**Table of minimum direct gap and electronic permittivity for crystals that contain aluminium**

The table below gives the minimum direct gap and electronic permittivity of 15 crystals that contain aluminium, calculated with LDA in Quantum ESPRESSO. Before these calculations, the structures had been relaxed with PBEsol, which is not the method used for the values here. The mean atomic mass follows from the formula of each crystal and was not calculated.

```
crystal    structure  minimum direct gap (eV)  mean atomic mass (u)  electronic relative permittivity
YAlGaN3         P3m1                    1.836                    38                              6.59
Al3InN4        Pm-3m                    3.112                    31                              6.13
AlBN2         Pmc2_1                    4.625                    16                              4.79
AlN        NiAs type                    5.171                    20                              5.19
AlTlO2         Fd-3m                    2.372                    66                              5.41
Al2CO          P-6m2                    1.711                    20                              5.28
Al2O3            R-3                    5.849                    20                              3.17
ScAl3N4        Pm-3m                    1.951                    23                              6.62
GaAl3N4        P-43m                    3.344                    26                              4.87
Al2GaInN4      P-42m                    1.977                    37                              5.62
ScAlInN3        P3m1                    2.126                    38                              8.26
RbAlO2         Fd-3m                    3.255                    36                              2.86
ScAlGa2N4      P-42m                    2.927                    33                              5.98
Al4AsP3        P-4m2                    1.368                    34                              8.71
KAlO2          Fd-3m                    2.782                    25                              2.67
```

- Of all the crystals listed, Al2O3 has the largest minimum direct gap (5.849 eV) and Al4AsP3 the smallest (1.368 eV).
- Here electronic permittivity and minimum direct gap tend to go in opposite directions: where the electronic permittivity is higher, the minimum direct gap is mostly smaller.
- A counterexample is AlN, which has a higher electronic permittivity than KAlO2 (5.19 against 2.67) and still a minimum direct gap that is larger (5.171 eV against 2.782 eV).
- Here is a further case. Compare Al3InN4, whose electronic permittivity is 6.13, with Al2CO, whose electronic permittivity is 5.28. Although Al3InN4 has the higher electronic permittivity, its minimum direct gap of 3.112 eV is larger than the 1.711 eV found for Al2CO.
- The electronic permittivity hardly differs between AlN (5.19) and Al2CO (5.28). The minimum direct gap, on the other hand, does: 5.171 eV against 1.711 eV.